## Computed mean nearest-neighbour distance and density of states near the Fermi level, crystals of space group Pm

Entries: 7 crystals of space group Pm. Columns: mean nearest-neighbour distance and density of states near the Fermi level, as calculated with PBEsol in VASP 6.6.1.

```
crystal,mean nearest-neighbour distance (Å),DOS within 0.2 eV of the Fermi level (states/eV per atom)
LiAg5Sn2,2.88,0.261
AlAg,2.74,0.282
Hf3PtSi4,2.58,0.342
Al5Ni2Cu,2.47,0.359
ZrTiCo2Si4,2.40,0.505
CoPd5Si2Ge,2.39,0.463
AlIn3As2N2,2.19,0.124
```

Of all entries, LiAg5Sn2 has the largest mean nearest-neighbour distance at 2.88 Å, while AlIn3As2N2 has the smallest at 2.19 Å. Knowing the density of states near the Fermi level of a crystal here says little about its mean nearest-neighbour distance.